Calculations with r2SCAN, run in GPAW, supplied the minimum direct gaps of the 9 crystals of space group Fddd collected in the table below. One column stands apart: the mean atomic mass is read off the formula, not obtained from the calculations.

\begin{tabular}{lrr}
\hline
crystal & minimum direct gap (eV) & mean atomic mass (u) \\
\hline
Na2SO4 & 6.0 & 20 \\
BiOF & 3.6 & 81 \\
Cs2TaAgS4 & 2.9 & 85 \\
K2TaAgS4 & 2.8 & 62 \\
SnO2 & 2.7 & 50 \\
Cs2LiVS4 & 1.9 & 56 \\
Rb2LiVS4 & 1.8 & 45 \\
K2LiVS4 & 1.8 & 33 \\
Rb2Pd3Se4 & 1.2 & 90 \\
\hline
\end{tabular}

The largest minimum direct gap in the table belongs to Na2SO4, at 6.0 eV, while Rb2Pd3Se4 sits at the other end with 1.2 eV. In this set of crystals, the minimum direct gap does not appear to depend in any clear way on the mean atomic mass.